**The substitution energy and distance to the site's neighbours of point defects in crystals that contain arsenic**

This table gives calculated substitution energy and distance to the site's neighbours for 9 point defects in crystals that contain arsenic. The method is PET-OMAD-S, and the program is UPET 0.3.1.

```
crystal      crystal structure                                                               defect  substitution energy (eV)  mean distance to neighbours (Å)
B3AsN2                    P3m1                                            S-doped, cell of 24 atoms                    −1.556                             1.90
Y4ScAs5                   I4/m                                           Hf-doped, cell of 40 atoms                     0.516                             2.76
BaRu2As2                I4/mmm                                           Ge-doped, cell of 25 atoms                     0.528                             2.42
Al2In2Sb3As                R3m                                           Pb-doped, cell of 32 atoms                     0.764                             2.87
Ga3AlAs4                  I222  Sn-doped, +0.5% biaxial strain in the (100) plane, cell of 32 atoms                     0.856                             2.61
Al4Sb3As                 P-43m                                           Si-doped, cell of 32 atoms                     0.899                             2.44
GaInAs2                  P-4m2                                           Ge-doped, cell of 32 atoms                     0.949                             2.50
ZnSnAs2                  I-42d                                           Ag-doped, cell of 32 atoms                     1.143                             2.51
In4AsP3                  P-43m                                           Sn-doped, cell of 32 atoms                     1.387                             2.73
```

Pb-doped Al2In2Sb3As has the largest distance to the site's neighbours in the table, 2.87 Å, and S-doped B3AsN2 has the smallest, at 1.90 Å. No clear connection between the substitution energy and the distance to the site's neighbours appears among these crystals. The defects are neutral, and their energies refer to atoms exchanged with the pure elements.